This table covers 14 crystals of four elements. For each it gives bulk modulus and Poisson's ratio, as calculated with PET-OMAD-S using UPET 0.3.1.

```
crystal             bulk modulus (GPa)  Poisson's ratio
SrCaRu4P4 (Cmmm)                 80.86            0.185
Li4Zn4AsP3 (P-43m)               64.94            0.194
Mg6SiGeSn (Imm2)                 47.38            0.226
LuBi2IO4 (P4/mmm)                63.26            0.235
ZrHfTiN3 (P-3m1)                248.72            0.260
CaGaSnH (P3m1)                   45.41            0.263
TaNb2W3C5 (Cm)                  308.90            0.276
KTeCN (Pbcm)                     12.32            0.277
In3BAs2P2 (Pmm2)                 68.85            0.291
Nb2V2CN3 (P4mm)                 292.51            0.309
HfTiSi4N8 (Pm)                  170.23            0.314
ZnCdHg10Te12 (P1)                31.35            0.316
GaIn3Te3Se (Immm)                48.68            0.326
Nb2Si4Ge3C3 (P3m1)              114.03            0.351
```

- The Poisson's ratio ranges from 0.185 for SrCaRu4P4 to 0.351 for Nb2Si4Ge3C3.
- No clear link between Poisson's ratio and bulk modulus appears in these data.
- The Poisson's ratio of TaNb2W3C5 (0.276) is close to that of KTeCN (0.277). The bulk modulus, though, is 308.90 GPa for TaNb2W3C5 and 12.32 GPa for KTeCN.
- Averaged over the 3 crystals that contain phosphorus, the Poisson's ratio is 0.223. For the others it is 0.287.